## Results for crystals of space group Cm: mean nearest-neighbour distance and density

Listed here are mean nearest-neighbour distance and density for 9 crystals of space group Cm. They were obtained from calculations with UPET 0.3.1 at the PET-OMAD-S level.

```
crystal	mean nearest-neighbour distance (Å)	density (g/cm³)
Al4Ga4P7N	2.25	3.38
ZrHf3Pb8	3.08	12.87
In3AsP2	2.56	5.06
Mg2Zn2Te3S	2.53	4.43
Al2Ga2P3N	2.11	3.42
LiLu4CuAg2S8	2.42	6.31
ZnCd3S4	2.42	4.73
Al2Ga3As3P2	2.40	4.20
Al7InSb2As2P4	2.43	3.60
```

Of the crystals listed, ZrHf3Pb8 has the highest density, at 12.87 g/cm³, and Al4Ga4P7N the lowest, at 3.38 g/cm³. Crystals with a larger mean nearest-neighbour distance tend to have a higher density as well, though not in every case. Mg2Zn2Te3S and LiLu4CuAg2S8 do not follow this tendency. Mg2Zn2Te3S has the larger mean nearest-neighbour distance (2.53 Å against 2.42 Å), but its density (4.43 g/cm³) is lower than that of LiLu4CuAg2S8 (6.31 g/cm³).

These calculations do not establish whether all of these crystals can be made. Some exist only on paper.